This table covers 10 crystals of space group Cmmm. The formation energy, mean nearest-neighbour distance and density shown for each were computed with optB86b-vdW, and the runs were done in VASP 6.6.1.

| crystal | formation energy (eV/atom) | mean nearest-neighbour distance (Å) | density (g/cm³) |
|---|---|---|---|
| AlGe | 0.1782 | 2.8462 | 4.62 |
| AlGa | 0.0582 | 2.7953 | 4.56 |
| HfTiC2 | −0.1236 | 2.1857 | 8.78 |
| V5Ir | −0.3147 | 2.5400 | 9.36 |
| Ta2Se5 | −0.3283 | 2.5070 | 6.37 |
| HfTiGe2 | −0.4964 | 2.6544 | 8.84 |
| Ta2S5 | −0.7512 | 2.3842 | 5.10 |
| ZrHf2N | −1.0560 | 2.2295 | 11.02 |
| Mg3ZnO4 | −2.6129 | 2.1075 | 4.40 |
| Ta2O5 | −3.0151 | 1.9433 | 7.50 |

The mean nearest-neighbour distance spans from 1.9433 Å for Ta2O5 to 2.8462 Å for AlGe. As a rule, the formation energy is higher where the mean nearest-neighbour distance is larger, with some exceptions. The trend does not hold for HfTiGe2 and HfTiC2. With 2.6544 Å against 2.1857 Å, HfTiGe2 has the larger mean nearest-neighbour distance, and still its formation energy, at −0.4964 eV/atom, is lower than that of HfTiC2, at −0.1236 eV/atom.